Surface energy and mean nearest-neighbour distance in films that contain sulfur

This entry collects surface energy and mean nearest-neighbour distance for 16 films that contain sulfur. None of the values is measured: I calculated all of them in UPET 0.3.1 with PET-OMat-S+D3(BJ).

```
crystal               crystal structure    film  surface energy (J/m²)  mean nearest-neighbour distance (Å)
AgGaS2(110)                       I-42d  10.2 Å                    0.6                                2.314
Zn2SO(010)                           Cm  15.6 Å                    0.7                                2.050
Mg2Zn3SnSe3S3(10-10)               P31m  12.1 Å                    0.4                                2.417
CdZnS2(11-20)                      P3m1   3.9 Å                    0.5                                2.349
Cd3TeSeS(11-20)                    P3m1   6.5 Å                    0.4                                2.595
CdS(11-20)                     wurtzite   8.2 Å                    0.5                                2.495
SnS2(001)                         Fd-3m   5.2 Å                    0.5                                2.485
Cd2HgTe2S(010)                     Imm2   6.7 Å                    0.4                                2.669
Be2CdHgS4(11-20)                   P3m1   9.3 Å                    0.2                                2.226
ZnBe3Te2S2(11-20)                   R3m   7.7 Å                    0.6                                2.198
ZnHg2SeS2(11-20)                   P3m1   6.2 Å                    0.4                                2.439
RuS2(100)                          Pnnm   4.5 Å                    2.0                                2.172
CsGaS2(001)                        C2/c   8.3 Å                    0.5                                2.542
CaZrS3(010)                        Pnma   3.7 Å                    0.6                                2.458
AgBiS2(11-20)                      R-3m   8.3 Å                    0.4                                2.416
Na2LaLuS4(010)                     C2/m   6.1 Å                    1.1                                2.682
```

Knowing the surface energy of a crystal in this table tells little about its mean nearest-neighbour distance. Of the crystals listed, Na2LaLuS4(010) has the largest mean nearest-neighbour distance, 2.682 Å, and Zn2SO(010) the smallest, 2.050 Å.